MACE 0.3.16 was used with MACE-MPA-0 to calculate the density and volume per atom of 17 crystals that contain copper. The table gives the results. Unlike the other columns, the mean atomic mass is fixed by the formula. It was not calculated.

| crystal | structure | density (g/cm³) | volume per atom (Å³) | mean atomic mass (u) |
|---|---|---|---|---|
| Mn2FeCu4Pt | Pmm2 | 9.7 | 13.11 | 76.9 |
| In7Cu2Ag2Au | P2 | 8.8 | 21.18 | 112.0 |
| Co2Cu3AuSn6 | P312 | 8.8 | 19.23 | 101.5 |
| La2CuAgSb4 | P-4m2 | 7.4 | 26.20 | 117.0 |
| Ni2CuTe4 | spinel | 7.2 | 22.86 | 98.8 |
| HfCu2Se3 | C2/m | 7.0 | 21.55 | 90.4 |
| CuH | wurtzite | 6.7 | 7.96 | 32.3 |
| Sr2CuWO6 | I4/m | 6.7 | 12.90 | 51.9 |
| NdCuO2 | I4_1/amd | 6.5 | 15.38 | 59.9 |
| ZnCuO2 | P4/nmm | 5.2 | 12.96 | 40.2 |
| ScGaCu2O4 | P-31m | 5.1 | 12.33 | 38.2 |
| AlCuTe2 | Pmn2_1 | 5.1 | 28.30 | 86.4 |
| Cu3AsSe2S2 | P-42m | 5.0 | 20.39 | 61.0 |
| Al10Cu4Ru | R-3m | 4.2 | 16.36 | 41.7 |
| Sc2AlCu | P4/mmm | 4.1 | 18.20 | 45.1 |
| Cu2P2O7 | C2/m | 3.8 | 11.85 | 27.4 |
| Na12CuAgAu2O8 | Amm2 | 3.7 | 18.27 | 40.4 |

For Mn2FeCu4Pt, the density is 9.7 g/cm³. No other crystal here reaches that. At the other end stands Na12CuAgAu2O8, with 3.7 g/cm³. In most pairs of crystals, the one with the higher density also has the higher mean atomic mass. CuH and Cu3AsSe2S2 break the tendency. With 6.7 g/cm³, the density of CuH is higher than the 5.0 g/cm³ of Cu3AsSe2S2. Its mean atomic mass, 32.3 u, is lower than the 61.0 u of Cu3AsSe2S2. The atoms of Cu3AsSe2S2 are heavier than those of CuH. Cu3AsSe2S2 is still less dense. The reason is space. Its volume per atom is 20.39 Å³, while that of CuH is 7.96 Å³. Density is mass per atom over volume per atom, so the larger volume wins. Compare ZnCuO2 and AlCuTe2. Their density is close, at 5.2 g/cm³ and 5.1 g/cm³. Their mean atomic mass is far apart, at 40.2 u and 86.4 u.